# The work function and surface energy of films that contain nickel

The work function and surface energy of 7 films that contain nickel were computed with vdW-DF-C09. SIESTA was used for all runs, and the table shows the results.

| crystal | crystal structure | film | work function (eV) | surface energy (J/m²) |
|---|---|---|---|---|
| NiS(10-10) | NiAs type | 8.8 Å | 5.29 | 1.02 |
| Ni2Cu3(001) | Immm | 18.6 Å | 4.77 | 2.53 |
| BaNi2P2(100) | I4/mmm | 5.9 Å | 3.00 | 1.36 |
| Ni2Cu5(100) | C2/m | 8.2 Å | 4.57 | 2.64 |
| InNi2Sn(110) | Heusler | 4.5 Å | 4.44 | 1.17 |
| Ga4Ni3(001) | C2/m | 9.3 Å | 4.31 | 1.56 |
| In2Ni3Bi2(001) | C2/m | 10.2 Å | 4.13 | 1.14 |

The largest work function belongs to NiS(10-10), at 5.29 eV. The smallest belongs to BaNi2P2(100), at 3.00 eV. Across these crystals, the surface energy says little about the work function.